Net spin moment per atom and formation energy of crystals of space group P-3m1: calculated values

Using VASP and PBE, we determined the net spin moment per atom and formation energy of 12 crystals of space group P-3m1. The table summarizes these results. The column for mean atomic mass followed from the composition alone and did not depend on the calculations.

| crystal | net moment per atom (μB) | formation energy (eV/atom) | mean atomic mass (u) |
|---|---|---|---|
| Ca2ZrVS6 | 0.06 | -1.333 | 41.5 |
| Mn2CoO3 | 0.00 | -1.084 | 36.1 |
| Zn2NiO3 | 0.00 | -1.055 | 39.6 |
| ZnCu2SiO4 | 0.04 | -0.990 | 35.6 |
| Cs2MnCuI6 | 0.40 | -0.905 | 114.6 |
| Fe3Ni2Ir4Si3 | 0.87 | -0.279 | 94.8 |
| TaFe4W | 0.53 | -0.118 | 98.0 |
| Co2Ni9Pt | 0.79 | -0.009 | 70.1 |
| Co3Ni2Cu | 1.01 | 0.014 | 59.6 |
| CrFe4W | 0.39 | 0.078 | 76.5 |
| MnFe5 | 0.89 | 0.121 | 55.7 |
| Co3Cu2 | 1.01 | 0.560 | 60.8 |

Grouping the crystals showed a mean net spin moment per atom of 0.01 μB for the 3 that contain oxygen, against 0.66 μB for all others. The data showed a general tendency for the formation energy to be higher where the net spin moment per atom was larger. The tendency did not hold for Fe3Ni2Ir4Si3 compared with CrFe4W: with a larger net spin moment per atom (0.87 μB against 0.39 μB), Fe3Ni2Ir4Si3 had a lower formation energy, -0.279 eV/atom against 0.078 eV/atom.